We start with 8 point defects in crystals that contain molybdenum. Their density of states near the Fermi level, defect formation energy and outward shift of the neighbours were calculated with PBE in GPAW, and the table shows the results.

```
crystal   crystal structure                                             defect  DOS within 0.4 eV of the Fermi level (states/eV per atom)  defect formation energy (eV)  mean outward shift of neighbours (Å)
W3MoSi8                Pmmm          W vacancy (site 2 of 2), cell of 23 atoms                                                       0.16                           3.1                                 -0.06
W2Mo3C5               P-6m2          C vacancy (site 1 of 3), cell of 39 atoms                                                       0.26                           2.5                                  0.02
MoGe2                  Pnma                       Mo vacancy, cell of 23 atoms                                                       0.26                           2.4                                 -0.03
Al10WMo                P312  Mo-on-Al antisite (site 5 of 5), cell of 36 atoms                                                       0.27                           0.9                                 -0.02
WMoSi3Ge             P2_1/m                 Si-on-W antisite, cell of 24 atoms                                                       0.33                           4.3                                  0.03
TaWMo5P7               P3m1         Mo vacancy (site 4 of 5), cell of 41 atoms                                                       0.42                           2.3                                 -0.07
Rh3Mo              P6_3/mmc                       Rh vacancy, cell of 23 atoms                                                       0.86                           1.9                                 -0.04
ReMo                   R-3m                Re-on-Mo antisite, cell of 32 atoms                                                       0.96                          -0.8                                 -0.02
```

The outward shift of the neighbours is largest for the Si-on-W antisite in WMoSi3Ge (0.03 Å) and smallest for the Mo vacancy in TaWMo5P7 (-0.07 Å). The outward shift of the neighbours and the defect formation energy seem to vary independently in this set of crystals, with no clear pattern linking them. The defect energies in this report are for neutral defects, with atoms exchanged with the pure elements.